The table below lists the longitudinal speed of sound and elastic constant C13 of 7 crystals that contain strontium, calculated with PBE in VASP 6.6.1.

| crystal | longitudinal speed of sound (km/s) | C13 (GPa) |
|---|---|---|
| BaSr2TiSn2O9 (P-3m1) | 6.7 | 87.74 |
| Sr2HfPbO6 (P4/mmm) | 5.7 | 67.99 |
| SrAs2O6 (P-31m) | 6.3 | 49.71 |
| Sr4P2O (I4/mmm) | 5.0 | 24.83 |
| SrHgN (P4_2/mmc) | 3.2 | 18.65 |
| K5Sr2P3 (I4/mmm) | 4.0 | 9.88 |
| Sr2AsH (P4/mmm) | 4.2 | 7.19 |

At 6.7 km/s, the longitudinal speed of sound of BaSr2TiSn2O9 is the highest in the set. At the other end, SrHgN has a longitudinal speed of sound of 3.2 km/s. On the whole, the elastic constant C13 tends to rise with the longitudinal speed of sound. The tendency does not hold for Sr2AsH and SrHgN. The longitudinal speed of sound is 4.2 km/s for Sr2AsH and 3.2 km/s for SrHgN, while the elastic constant C13 is 7.19 GPa and 18.65 GPa respectively, so the elastic constant C13 of Sr2AsH is lower. The mean longitudinal speed of sound is 5.9 km/s among the 4 crystals that contain oxygen and 3.8 km/s among the rest.